### Crystals of space group Pm that contain arsenic: mean nearest-neighbour distance, maximum zone-centre phonon frequency without LO shift and minimum optical phonon frequency

The table lists the mean nearest-neighbour distance, maximum zone-centre phonon frequency without LO shift and minimum optical phonon frequency of 13 crystals of space group Pm that contain arsenic, calculated with PET-MAD-S 1.6 in UPET 0.3.1.

```json
[
  {"crystal": "Zr4GeAs7", "mean nearest-neighbour distance (Å)": 2.729, "max. phonon at Γ, no LO shift (cm⁻¹)": 250.97, "min. optical phonon at Γ (cm⁻¹)": 84},
  {"crystal": "Sc3B5As8", "mean nearest-neighbour distance (Å)": 2.119, "max. phonon at Γ, no LO shift (cm⁻¹)": 834.00, "min. optical phonon at Γ (cm⁻¹)": 62},
  {"crystal": "Al3Ga3As5N", "mean nearest-neighbour distance (Å)": 2.273, "max. phonon at Γ, no LO shift (cm⁻¹)": 609.54, "min. optical phonon at Γ (cm⁻¹)": 62},
  {"crystal": "Y2GaBAs4", "mean nearest-neighbour distance (Å)": 2.377, "max. phonon at Γ, no LO shift (cm⁻¹)": 616.53, "min. optical phonon at Γ (cm⁻¹)": 57},
  {"crystal": "Al2In2BiAs3", "mean nearest-neighbour distance (Å)": 2.538, "max. phonon at Γ, no LO shift (cm⁻¹)": 349.18, "min. optical phonon at Γ (cm⁻¹)": 45},
  {"crystal": "InBSbAs", "mean nearest-neighbour distance (Å)": 2.325, "max. phonon at Γ, no LO shift (cm⁻¹)": 541.99, "min. optical phonon at Γ (cm⁻¹)": 42},
  {"crystal": "Zr2As3S12N", "mean nearest-neighbour distance (Å)": 2.106, "max. phonon at Γ, no LO shift (cm⁻¹)": 678.89, "min. optical phonon at Γ (cm⁻¹)": 40},
  {"crystal": "In2BSb2As", "mean nearest-neighbour distance (Å)": 2.428, "max. phonon at Γ, no LO shift (cm⁻¹)": 516.80, "min. optical phonon at Γ (cm⁻¹)": 37},
  {"crystal": "GaIn2Sb2As", "mean nearest-neighbour distance (Å)": 2.632, "max. phonon at Γ, no LO shift (cm⁻¹)": 218.59, "min. optical phonon at Γ (cm⁻¹)": 36},
  {"crystal": "In6Sb3As2P", "mean nearest-neighbour distance (Å)": 2.663, "max. phonon at Γ, no LO shift (cm⁻¹)": 292.46, "min. optical phonon at Γ (cm⁻¹)": 34},
  {"crystal": "Al2GaIn5Sb2As6", "mean nearest-neighbour distance (Å)": 2.577, "max. phonon at Γ, no LO shift (cm⁻¹)": 360.66, "min. optical phonon at Γ (cm⁻¹)": 32},
  {"crystal": "Sb2As2Te5Se", "mean nearest-neighbour distance (Å)": 2.823, "max. phonon at Γ, no LO shift (cm⁻¹)": 202.37, "min. optical phonon at Γ (cm⁻¹)": -36},
  {"crystal": "Si5SnAs8", "mean nearest-neighbour distance (Å)": 2.378, "max. phonon at Γ, no LO shift (cm⁻¹)": 436.05, "min. optical phonon at Γ (cm⁻¹)": -80}
]
```

The largest and smallest values of the mean nearest-neighbour distance are those of Sb2As2Te5Se (2.823 Å) and Zr2As3S12N (2.106 Å). Where the maximum zone-centre phonon frequency without LO shift is higher, the mean nearest-neighbour distance is mostly smaller. Zr4GeAs7 and GaIn2Sb2As are one exception. Zr4GeAs7 has the higher maximum zone-centre phonon frequency without LO shift of the two, 250.97 cm⁻¹ compared with 218.59 cm⁻¹, while its mean nearest-neighbour distance, 2.729 Å, is larger than that of GaIn2Sb2As, 2.632 Å. A negative entry in the phonon table represents an imaginary frequency, and the structure in this form is therefore not stable.